Calculations with PBEsol in GPAW supply the minimum direct gap and ionisation energy of 17 films that contain selenium, which the following table sets side by side.

| crystal | crystal structure | film | minimum direct gap (eV) | ionisation energy (eV) |
|---|---|---|---|---|
| Zn3Te2Se(11-20) | P3m1 | 8.4 Å | 1.737 | 5.341 |
| CdPbSeS(11-20) | R3m | 10.4 Å | 1.728 | 5.208 |
| Cd2TeSe(110) | – | 9 Å, Te at the surface | 1.224 | 5.223 |
| Na3SbSe4(001) | I-43m | 7.4 Å | 1.592 | 5.948 |
| Sn7Se5S2(110) | C2/m | 8.1 Å | 0.839 | 4.777 |
| SnSeS(110) | Imma | 10.6 Å | 0.517 | 5.816 |
| MgCd2Se3(100) | I-4m2 | 8.6 Å | 1.710 | 5.903 |
| MgZnSe2(110) | I-42d | 8.2 Å | 2.331 | 6.021 |
| HgSe(10-10) | wurtzite | 3.8 Å | 0.875 | 5.293 |
| Bi3SbTe3Se3(010) | Cm | 4.2 Å | 1.371 | 4.896 |
| ZnHgSeS(11-20) | R3m | 12.2 Å | 0.958 | 5.660 |
| CaSe(001) | rock salt | 8.8 Å | 2.140 | 4.774 |
| Co2SbAsSe2(001) | P2_1 | 17.4 Å | 0.321 | 4.816 |
| ZnCd2SeS2(100) | Imm2 | 8.1 Å | 1.722 | 5.926 |
| Ag2Se(100) | Cmcm | 4.6 Å | 1.900 | 5.526 |
| Pb3SeS2(11-20) | P-3m1 | 8.4 Å | 1.215 | 4.636 |
| InSe(001) | Pnnm | 10.3 Å | 0.639 | 5.357 |

Knowing the minimum direct gap of a crystal here tells us little about its ionisation energy. On average, the ionisation energy comes to 5.737 eV for the 4 crystals that contain zinc and to 5.244 eV for the rest.